The table lists 6 films with (100) faces together with their density of states near the Fermi level, mean nearest-neighbour distance, surface energy and work function, calculated with PBEsol in the unnamed code.

```
crystal      crystal structure    film  DOS within 0.2 eV of the Fermi level (states/eV per atom)  mean nearest-neighbour distance (Å)  surface energy (J/m²)  work function (eV)
Nb2Mo3(100)               C2/m  19.4 Å                                                       0.63                               2.6598                    3.2               4.111
V8Au(100)               I4/mmm   4.4 Å                                                       1.34                               2.4307                    3.1               3.802
Ta8Pt(100)              I4/mmm  14.4 Å                                                       0.92                               2.7797                    3.4               4.089
Ta2Ni3(100)             P4/nmm   9.4 Å                                                       0.87                               2.4973                    3.2               4.299
FeCo8(100)              I4/mmm  14.8 Å                                                       1.10                               2.3954                    3.0               4.506
CoSbS(100)              Pmn2_1   7.2 Å                                                       0.74                               2.2127                    1.3               4.839
```

With respect to the work function, the extremes are CoSbS(100) at 4.839 eV and V8Au(100) at 3.802 eV. Crystals with a larger work function tend to have a smaller mean nearest-neighbour distance. Of Nb2Mo3(100) and V8Au(100), it is Nb2Mo3(100) that has the larger work function (4.111 eV, against 3.802 eV for V8Au(100)). Its mean nearest-neighbour distance, however, is larger: 2.6598 Å against 2.4307 Å.